## Band gaps of crystals with the wurtzite structure

The band gaps given here for 10 crystals with the wurtzite structure are calculated values, obtained with WC in GPAW 26.7.0. The structures used had been relaxed beforehand with PBE. Unlike the other columns, the mean atomic mass is derived directly from the formula rather than calculated.

```
crystal,band gap (eV),mean atomic mass (u)
BN,5.3,12
AlN,4.0,20
SiC,2.2,20
ZnS,1.9,49
AlP,1.8,29
GaN,1.7,42
ZnSe,1.0,72
ZnO,0.6,41
CdTe,0.5,120
HgSe,0.0,140
```

The band gap ranges from 0.0 eV for HgSe to 5.3 eV for BN. As a rule, crystals whose mean atomic mass is higher have a smaller band gap. One departure is seen for ZnS, whose mean atomic mass of 49 u is higher than the 41 u of ZnO, while its band gap of 1.9 eV is larger than the 0.6 eV of ZnO.